**Results for point defects in crystals that contain phosphorus: maximum gap near the Fermi level and maximum shift of a host atom**

For 9 point defects in crystals that contain phosphorus, the table reports the maximum gap near the Fermi level and maximum shift of a host atom as calculated with r2SCAN in the unnamed plane-wave code.

```json
[
  {"crystal": "Ga3PO7", "crystal structure": "R3m", "defect": "O interstitial, cell of 34 atoms", "max. gap near the Fermi level (eV)": 3.13, "max. shift of a host atom (Å)": 0.659},
  {"crystal": "GaP", "crystal structure": "R-3m", "defect": "Ga vacancy, cell of 27 atoms", "max. gap near the Fermi level (eV)": 0.46, "max. shift of a host atom (Å)": 0.500},
  {"crystal": "GaInP2", "crystal structure": "P3m1", "defect": "P-on-In antisite, cell of 36 atoms", "max. gap near the Fermi level (eV)": 0.40, "max. shift of a host atom (Å)": 0.251},
  {"crystal": "AlGa3Sb2P2", "crystal structure": "Cm", "defect": "Cu interstitial, cell of 33 atoms", "max. gap near the Fermi level (eV)": 0.31, "max. shift of a host atom (Å)": 0.206},
  {"crystal": "Al5As2P3", "crystal structure": "I-4m2", "defect": "Al-on-P antisite (site 1 of 2), cell of 50 atoms", "max. gap near the Fermi level (eV)": 0.43, "max. shift of a host atom (Å)": 0.204},
  {"crystal": "Ga2AsP", "crystal structure": "P-4m2", "defect": "P vacancy, cell of 31 atoms", "max. gap near the Fermi level (eV)": 0.79, "max. shift of a host atom (Å)": 0.183},
  {"crystal": "GaIn3P4", "crystal structure": "Amm2", "defect": "P-on-Ga antisite, cell of 32 atoms", "max. gap near the Fermi level (eV)": 0.34, "max. shift of a host atom (Å)": 0.179},
  {"crystal": "ZnGeP2", "crystal structure": "I-42d", "defect": "Ge-on-P antisite, cell of 40 atoms", "max. gap near the Fermi level (eV)": 1.19, "max. shift of a host atom (Å)": 0.120},
  {"crystal": "Ga5As4P", "crystal structure": "Imm2", "defect": "Ga-on-As antisite (site 1 of 2), cell of 30 atoms", "max. gap near the Fermi level (eV)": 0.71, "max. shift of a host atom (Å)": 0.063}
]
```

- The table places the O interstitial in Ga3PO7 at the top in maximum shift of a host atom with 0.659 Å and the Ga-on-As antisite in Ga5As4P at the bottom with 0.063 Å.
- In these crystals, the maximum shift of a host atom does not follow the maximum gap near the Fermi level in any clear way.
- The 3 crystals that contain arsenic have a mean maximum shift of a host atom of 0.150 Å, the others a mean of 0.319 Å.